### Calculated densities of states near the Fermi level of crystals that contain antimony

I calculated the densities of states near the Fermi level of 9 crystals that contain antimony with LDA, using CP2K, and the values are collected below. I used structures that had been relaxed beforehand with PBE+D3(BJ). Only the mean atomic mass is not a calculated quantity here, since it follows from the formula.

```
crystal      structure  DOS within 0.2 eV of the Fermi level (states/eV per atom)  mean atomic mass (u)
B4SbN3            Imm2                                                      0.262                    26
BSbP2            P-3m1                                                      0.277                    49
GaSbTeSe2         C2/m                                                      0.318                    95
Ga2Sb2Te5Se         Pm                                                      0.332                   110
GaSbTe3           C2/m                                                      0.372                   115
VSbAs2F2         P-6m2                                                      0.393                    60
VSbSe4           P-6m2                                                      0.476                    81
VSbS4            P-6m2                                                      0.631                    50
MoSbF            P-6m2                                                      1.460                    79
```

The mean atomic mass and the density of states near the Fermi level do not appear to be related in any clear way here. The highest density of states near the Fermi level I found is that of MoSbF (1.460 states/eV per atom). The lowest density of states near the Fermi level is that of B4SbN3 (0.262 states/eV per atom).